The ionisation energy, electron affinity and minimum direct gap shown here for 10 films with (001) faces are calculated values. VASP 6.6.1 was used, with HSEsol as the method. Prior to these calculations, the structures were relaxed with PBEsol.

| crystal | crystal structure | film | ionisation energy (eV) | electron affinity (eV) | minimum direct gap (eV) |
|---|---|---|---|---|---|
| LiCl(001) | rock salt | 7.6 Å | 8.01 | 1.011 | 7.1 |
| BaH2(001) | Pnma | 3.9 Å | 4.41 | 1.089 | 3.5 |
| BeO(001) | P4_2/mnm | 4.0 Å | 7.97 | 1.608 | 6.4 |
| PbS(001) | rock salt | 5.9 Å | 4.86 | 2.647 | 2.2 |
| HfGeO4(001) | P2/c | 9.9 Å | 6.95 | 2.661 | 4.3 |
| HfTiO4(001) | P2/c | 7.6 Å | 7.11 | 3.301 | 3.8 |
| In3Tl2I5(001) | – | 12 Å, Tl at the surface | 5.41 | 3.404 | 2.1 |
| SnTe(001) | rock salt | 9.4 Å | 4.32 | 3.810 | 0.5 |
| ZnO(001) | rock salt | 6.4 Å | 6.17 | 3.838 | 3.8 |
| In3Au2I5(001) | – | 12 Å, Au at the surface | 6.00 | 4.330 | 1.8 |

The largest minimum direct gap in the table is found for LiCl(001) (7.1 eV), the smallest for SnTe(001) (0.5 eV). In general, the minimum direct gap is larger where the ionisation energy is higher. This does not hold for every pair. In3Au2I5(001) has a higher ionisation energy than BaH2(001) (6.00 eV against 4.41 eV), but a smaller minimum direct gap (1.8 eV against 3.5 eV).